A table of band gap and lattice parameter a for crystals of space group I-4

The values in the following table, the band gap and lattice parameter a of 16 crystals of space group I-4, were obtained from r2SCAN+SOC calculations in the unnamed code.

\begin{tabular}{lrr}
\hline
crystal & band gap (eV) & a (Å) \\
\hline
LiCuHgPbTe4 & 0.000 & 6.4516 \\
In2AgAuS4 & 0.160 & 5.8375 \\
TlCu2BSe4 & 0.201 & 5.5330 \\
Cu2ZnSnS4 & 0.468 & 5.4132 \\
ZnCuAgSnS4 & 0.521 & 5.5577 \\
Cd2SiGeAs4 & 0.543 & 5.9476 \\
InCu2BSe4 & 0.907 & 5.5123 \\
ZnAg2SnS4 & 0.949 & 5.8157 \\
GaAuSnS4 & 1.154 & 5.6284 \\
GaCu2BSe4 & 1.260 & 5.4333 \\
Cd2SiGeP4 & 1.611 & 5.7257 \\
AlCu2BSe4 & 1.805 & 5.4240 \\
GaAgSnS4 & 1.861 & 5.7718 \\
LiGaSnS4 & 2.747 & 5.6786 \\
NaGaSnS4 & 2.896 & 6.3106 \\
ZrHf2TiO8 & 3.890 & 5.0216 \\
\hline
\end{tabular}

The lattice parameter a ranges from 5.0216 Å for ZrHf2TiO8 up to 6.4516 Å for LiCuHgPbTe4. In this table, the lattice parameter a and the band gap show no clear relation to each other.